Log entry: densities of crystals of space group Amm2

The numbers in this table are calculated, not measured: densities for 8 crystals of space group Amm2, from PET-OMat-S runs in UPET. The mean atomic mass doesn't depend on the calculations at all. It follows from the formula.

| crystal | density (g/cm³) | mean atomic mass (u) |
|---|---|---|
| Al2Ga2SbAs3 | 4.44 | 67 |
| InNiSn | 8.11 | 97 |
| Ga3Pt3BC | 10.85 | 102 |
| Ba2TiSnO6 | 6.28 | 54 |
| Al3GaSb4 | 4.39 | 80 |
| In7Au4Bi | 9.71 | 150 |
| AlIn3As4 | 4.98 | 84 |
| Fe3NiPdPt | 11.23 | 88 |

On the whole, crystals with a higher mean atomic mass also have a higher density, though not every pair follows this. Not every pair follows it. For Al3GaSb4 the mean atomic mass is 80 u and for Ba2TiSnO6 it is 54 u, but the density of Al3GaSb4 (4.39 g/cm³) is lower than that of Ba2TiSnO6 (6.28 g/cm³). Al3GaSb4 has the heavier atoms, yet it is less dense than Ba2TiSnO6. The reason is that they take up more room, 30.185 Å³ per atom against 14.195 Å³, and density is mean atomic mass divided by volume per atom. Among the crystals, 3 contain aluminium. Their mean density is 4.60 g/cm³, against 9.24 g/cm³ for the remaining ones.